Values of maximum shift of a host atom, defect formation energy and outward shift of the neighbours for oxygen vacancies

With MACE-MPA-0 in MACE 0.3.16, the maximum shift of a host atom, defect formation energy and outward shift of the neighbours were calculated for 11 oxygen vacancies, and the table collects the results.

```
crystal,crystal structure,defect,max. shift of a host atom (Å),defect formation energy (eV),mean outward shift of neighbours (Å)
Ba2NaOsO6,Fm-3m,"O vacancy, cell of 29 atoms",0.667,2.92,0.2
Na2NbSbO6,R3,"O vacancy (3-fold site), cell of 39 atoms",0.494,3.74,0.1
AlIn2Cu3O6,C2/m,"O vacancy (next to 1 Al and 1 Cu), cell of 35 atoms",0.461,4.41,0.0
HfTi2GeO8,Pmmm,"O vacancy (next to 2 Ge and 1 Ti), cell of 35 atoms",0.373,3.31,0.3
Zr2HfTiO8,I-4,"O vacancy (3-fold site), cell of 23 atoms",0.371,5.41,0.1
Cs2TiGe3O9,P6_3/m,"O vacancy (next to 2 Ge), cell of 29 atoms",0.355,4.38,-0.3
Zn4CdO5,R3m,"O vacancy (site 4 of 5), cell of 29 atoms",0.346,4.33,-0.2
MgZn2O3,P3m1,"O vacancy (site 5 of 6), cell of 35 atoms",0.322,4.28,-0.2
Al2GaInO6,Cm,"O vacancy (next to 3 Al), cell of 29 atoms",0.294,6.50,0.2
HfTiAl4O10,Amm2,"O vacancy (next to 3 Al and 1 Ti), cell of 47 atoms",0.260,5.24,0.2
Ca6HfO8,Fm-3m,"O vacancy (6-fold site), cell of 29 atoms",0.063,7.45,0.1
```

A higher defect formation energy mostly goes with a smaller maximum shift of a host atom. An exception is the O vacancy in AlIn2Cu3O6: its defect formation energy is higher than that of the O vacancy in MgZn2O3 (4.41 eV against 4.28 eV), yet its maximum shift of a host atom is larger (0.461 Å against 0.322 Å). The maximum shift of a host atom ranges from 0.063 Å for the O vacancy in Ca6HfO8 to 0.667 Å for the O vacancy in Ba2NaOsO6.